Table of crystals of space group I4/mmm that contain arsenic with their lattice parameter a, minimum optical phonon frequency and maximum zone-centre phonon frequency without LO shift

Each row of the table belongs to one of 20 crystals of space group I4/mmm that contain arsenic and shows its lattice parameter a, minimum optical phonon frequency and maximum zone-centre phonon frequency without LO shift, as VASP 6.6.1 calculates them with PBEsol.

| crystal | a (Å) | min. optical phonon at Γ (cm⁻¹) | max. phonon at Γ, no LO shift (cm⁻¹) |
|---|---|---|---|
| TaAs2 | 3.397 | 164.8 | 219 |
| CaFe2As2 | 3.936 | 157.8 | 334 |
| SrRu2As2 | 4.169 | 103.4 | 281 |
| CaMo2As2 | 3.800 | 99.3 | 276 |
| BaFe2As2 | 3.917 | 98.2 | 324 |
| LaRu2As2 | 4.175 | 98.0 | 277 |
| BaBe2As2 | 3.836 | 85.2 | 510 |
| Sr2Mg3As2O2 | 4.166 | 83.5 | 465 |
| BaHg2As2 | 4.562 | 42.5 | 117 |
| Li2As2C | 5.120 | 40.5 | 1047 |
| Ca2ZnAs2 | 4.221 | 38.2 | 330 |
| Sr2ZnAs2 | 4.463 | 34.1 | 327 |
| SrPd2As2 | 4.360 | 32.1 | 209 |
| Mg2ZnAs2 | 3.881 | -27.1 | 327 |
| BaAg2As2 | 4.492 | -29.2 | 178 |
| SrCu2As2 | 4.142 | -50.1 | 196 |
| Pb4As2O | 4.782 | -113.8 | 190 |
| Mg3Sn2As2O2 | 4.166 | -151.5 | 469 |
| As2SeO2 | 3.561 | -185.1 | 454 |
| Li3AsO4 | 3.964 | -209.8 | 749 |

Of all entries, Li2As2C has the highest maximum zone-centre phonon frequency without LO shift, at 1047 cm⁻¹, and BaHg2As2 the lowest maximum zone-centre phonon frequency without LO shift, at 117 cm⁻¹. In this table, the maximum zone-centre phonon frequency without LO shift and the lattice parameter a show no clear relation. The series Mg2ZnAs2 327 cm⁻¹, Ca2ZnAs2 330 cm⁻¹, Sr2ZnAs2 327 cm⁻¹ replaces one element by heavier members of its group, and the maximum zone-centre phonon frequency without LO shift follows no single direction. The table lists imaginary frequencies as negative numbers. Any such value shows that the structure, as given, is not stable.